Values of minimum direct gap, surface energy and mean nearest-neighbour distance in films with (110) faces that contain oxygen

The following table gives calculated minimum direct gap, surface energy and mean nearest-neighbour distance for 8 films with (110) faces that contain oxygen. The calculations used r2SCAN as implemented in the unnamed code.

| crystal | crystal structure | film | minimum direct gap (eV) | surface energy (J/m²) | mean nearest-neighbour distance (Å) |
|---|---|---|---|---|---|
| MgZn4O5(110) | I4/mmm | 8.5 Å | 2.01 | 0.888 | 2.112 |
| HfO2(110) | P2_1/c | 10.8 Å | 4.43 | 1.597 | 2.032 |
| ZnO(110) | P4_2/mnm | 5.9 Å | 1.93 | 1.077 | 1.868 |
| TiO2(110) | C2/m | 10.7 Å | 3.24 | 0.778 | 1.824 |
| ZnMoO4(110) | P2/c | 10.8 Å | 2.89 | 0.674 | 1.820 |
| ThSiO4(110) | I4_1/amd | 5.0 Å | 4.37 | 1.238 | 1.753 |
| Si2N2O(110) | Cmc2_1 | 18.8 Å | 4.53 | 2.031 | 1.655 |
| TaBO4(110) | I4_1/amd | 13.2 Å | 3.81 | 1.803 | 1.567 |

Where the surface energy is higher, the minimum direct gap is usually larger too. Take ZnO(110) and TiO2(110). The surface energy of ZnO(110) is higher, 1.077 J/m² against 0.778 J/m², but its minimum direct gap, 1.93 eV, is smaller than that of TiO2(110), 3.24 eV.

The minimum direct gap is largest for Si2N2O(110), with 4.53 eV, and smallest for ZnO(110), with 1.93 eV. A mean minimum direct gap of 2.28 eV applies to the 3 crystals that contain zinc, while the rest average 4.08 eV.